The following table gives Debye temperature and lattice parameter a for 10 crystals of space group Pmmm that contain platinum. These are calculated values, obtained with SevenNet at the SevenNet-0 level.

```
crystal,elastic Debye temperature (K),a (Å)
CoNi2Pt,342,2.619
Ni2PdPt,311,2.719
MnNi5CuPt,321,3.690
Fe2CoPt,296,2.690
Fe2Ni5Pt,332,3.583
Fe2PdPt,307,2.686
MnFeCoPt,331,3.591
FeNiAuPt,250,3.773
Fe2NiPt,321,2.642
MnCoNi5Pt,343,3.692
```

The largest lattice parameter a belongs to FeNiAuPt (3.773 Å) and the smallest to CoNi2Pt (2.619 Å). The Debye temperature and the lattice parameter a do not appear to be related in any consistent way here. CoNi2Pt and MnCoNi5Pt are almost level on Debye temperature, at 342 K and 343 K, yet the lattice parameter a is 2.619 Å for the one and 3.692 Å for the other.